## Calculation record: change in volume per atom and substitution energy of mercury-doped crystals that contain phosphorus

Listed below are 9 mercury-doped crystals that contain phosphorus with their change in volume per atom and substitution energy, calculated in MACE 0.3.16 at the MACE-MPA-0 level.

```
crystal,crystal structure,defect,change in volume (%),substitution energy (eV)
BeCdGe2P4,I-4,"Hg-doped, cell of 40 atoms",-0.17,0.4
GaInP2,R3m,"Hg-doped, cell of 32 atoms",-0.40,0.7
GaInAsP,P3m1,"Hg-doped, cell of 32 atoms",-0.35,0.8
Al2AsP,R3m,"Hg-doped, +4.5% biaxial strain in the (0001) plane, cell of 28 atoms",1.14,1.3
Al4As3P,Amm2,"Hg-doped, cell of 64 atoms",1.01,1.7
GaAlP2,P3m1,"Hg-doped, cell of 36 atoms",1.69,1.8
Ga4B2SbP5,P3m1,"Hg-doped, cell of 48 atoms",1.04,2.0
Mg2InPN4,Pmn2_1,"Hg-doped, cell of 64 atoms",0.43,2.3
BP,zinc blende,"Hg-doped, cell of 54 atoms",2.56,3.9
```

Hg-doped BP shows the highest substitution energy in the table, 3.9 eV. The lowest substitution energy, 0.4 eV, belongs to Hg-doped BeCdGe2P4. Ordering the crystals by substitution energy shows that the change in volume per atom is generally larger where the substitution energy is higher. Hg-doped Mg2InPN4 and Hg-doped Al2AsP depart from this tendency. The substitution energy of Hg-doped Mg2InPN4 is higher (2.3 eV against 1.3 eV), but its change in volume per atom is smaller (0.43 % against 1.14 %). Defect energies are given for neutral defects, with atoms exchanged with the pure elements.